Films with (010) faces and their calculated ionisation energy and electron affinity

Each of the 11 films with (010) faces in the table was calculated with optB88-vdW using SIESTA, and the columns give their ionisation energy and electron affinity. Before these calculations, the structures were relaxed with a different method, PBEsol.

```
crystal          crystal structure    film  ionisation energy (eV)  electron affinity (eV)
Ga2InP3(010)                  Imm2   5.9 Å                     5.4                   5.126
Hf3TiO8(010)                  Immm  10.1 Å                     7.3                   5.091
CdCu2SnO4(010)                C2/m   8.1 Å                     4.9                   4.867
InBiS3(010)                 P2_1/m   5.8 Å                     5.5                   4.359
GaIn3N4(010)                    Cm   3.4 Å                     5.4                   4.089
TaNbP2(010)                     Pc  14.1 Å                     4.0                   3.935
AlGa2In2P5(010)               Imm2   4.0 Å                     5.4                   3.739
Bi3SbTe5Se(010)                 Cm   4.3 Å                     4.8                   3.600
TlSn2SbO6(010)                Amm2   5.8 Å                     5.6                   3.000
CsPbBr3(010)                  Pnma   9.1 Å                     5.8                   2.615
HfO2(010)                   P2_1/c  10.3 Å                     3.8                   1.716
```

Between the electron affinity and the ionisation energy there is no clear relation in this table. With 5.126 eV and 5.091 eV, Ga2InP3(010) and Hf3TiO8(010) are close in electron affinity, yet their ionisation energy is 5.4 eV and 7.3 eV respectively.